# Computed minimum direct gap and effective hole mass of selected crystals that contain oxygen

This table contains 12 crystals that contain oxygen together with their minimum direct gap and effective hole mass, each calculated with PBE+U as implemented in SIESTA.

| crystal | minimum direct gap (eV) | hole mass (mₑ) |
|---|---|---|
| Cs2BaV4O12 (P4/mmm) | 2.86 | 2.8 |
| ZrTi2Pb3O9 (Cmm2) | 2.83 | 0.5 |
| NaInW2O8 (P2) | 2.77 | 2.7 |
| Cs2CaV4O12 (P4/mmm) | 2.62 | 2.6 |
| HfTiPb2O6 (Amm2) | 2.37 | 0.6 |
| ZrTiPb2O6 (Amm2) | 2.33 | 0.6 |
| ZrGe2S2O4 (P1) | 2.10 | 1.8 |
| TaNb2VO10 (Pm) | 2.03 | 2.2 |
| HfSi2SnO8 (Immm) | 1.91 | 1.7 |
| Si2GeSnO8 (Immm) | 1.64 | 1.4 |
| Li2NbBiO6 (R-3) | 1.17 | 2.5 |
| VCdBiO6 (P-1) | 0.45 | 1.4 |

Sorting the crystals by effective hole mass does not produce any clear ordering in minimum direct gap. Cs2BaV4O12 has the largest effective hole mass of all entries, 2.8 mₑ, while ZrTi2Pb3O9 has the smallest effective hole mass, 0.5 mₑ. The 3 crystals that contain lead have a mean effective hole mass of 0.6 mₑ, compared with 2.1 mₑ for the others. Synthesizability is not addressed by calculations of this type, and some of these crystals are hypothetical.